The rows hold 11 point defects in crystals that contain zinc. Their distance to the site's neighbours and maximum gap near the Fermi level are calculated values, obtained with PBEsol in VASP.

| crystal | crystal structure | defect | mean distance to neighbours (Å) | max. gap near the Fermi level (eV) |
|---|---|---|---|---|
| La2TiZnO6 | R-3 | Ba-doped, cell of 30 atoms | 2.64 | 3.03 |
| Mg3ZnO4 | Pmm2 | In-doped, +0.75% biaxial strain in the (010) plane, cell of 32 atoms | 2.15 | 1.54 |
| ZnSiN2 | R3m | 14.3% B | 1.43 | 1.14 |
| Zn2SeS | P3m1 | 11.1% As, +3% biaxial strain in the (0001) plane | 2.41 | 1.14 |
| MgZn2CdO4 | R3m | Sn-doped, cell of 32 atoms | 2.15 | 0.43 |
| Zn3CdO4 | Pm | Y-doped, cell of 32 atoms | 2.13 | 0.41 |
| Zn4TeSeS2 | Pmm2 | 25% Cl, −3% biaxial strain in the (010) plane | 2.57 | 0.41 |
| Zn3AlInO6 | R3m | 16.7% Cl | 2.59 | 0.38 |
| Zn3CdHgS5 | R3m | 11.1% Ga | 2.36 | 0.36 |
| ZnO | zinc blende | Ge-doped, cell of 32 atoms | 1.90 | 0.32 |
| Zn5HgTe4Se2 | P3m1 | As-doped, cell of 36 atoms | 2.50 | 0.27 |

No crystal in the table exceeds Ba-doped La2TiZnO6 in maximum gap near the Fermi level, at 3.03 eV. None falls below As-doped Zn5HgTe4Se2, at 0.27 eV. The distance to the site's neighbours does not follow the maximum gap near the Fermi level in any clear way.